Crystals that contain sulfur compared by Debye temperature, mean nearest-neighbour distance and Poisson's ratio

We take 9 crystals that contain sulfur and compare their Debye temperature, mean nearest-neighbour distance and Poisson's ratio, calculated with PBEsol using VASP.

<table>
<tr><th>crystal</th><th>structure</th><th>elastic Debye temperature (K)</th><th>mean nearest-neighbour distance (Å)</th><th>Poisson's ratio</th></tr>
<tr><td>LiBS2</td><td>I-42d</td><td>543.78</td><td>2.049</td><td>0.28</td></tr>
<tr><td>ZrS</td><td>WC type</td><td>510.58</td><td>2.612</td><td>0.25</td></tr>
<tr><td>ZrHf3Si4S4</td><td>I4mm</td><td>466.87</td><td>2.573</td><td>0.23</td></tr>
<tr><td>NbSF2</td><td>P4/mmm</td><td>449.73</td><td>2.104</td><td>0.32</td></tr>
<tr><td>Ru2SnSeS2</td><td>Pc</td><td>420.42</td><td>2.357</td><td>0.26</td></tr>
<tr><td>Zn4S3O</td><td>P-43m</td><td>359.43</td><td>2.140</td><td>0.33</td></tr>
<tr><td>Zn2TeS</td><td>R3m</td><td>267.56</td><td>2.400</td><td>0.30</td></tr>
<tr><td>Sr3SiS</td><td>Imma</td><td>217.29</td><td>2.916</td><td>0.32</td></tr>
<tr><td>Ag3SBr</td><td>R3</td><td>170.78</td><td>2.548</td><td>0.39</td></tr>
</table>

Debye temperature and Poisson's ratio roughly move against each other: where the Debye temperature is higher, the Poisson's ratio is mostly lower. LiBS2 breaks this: its Debye temperature is higher than that of ZrHf3Si4S4, 543.78 K against 466.87 K, yet its Poisson's ratio is higher, 0.28 against 0.23. LiBS2 has the highest Debye temperature in the table, 543.78 K, while Ag3SBr has the lowest, 170.78 K.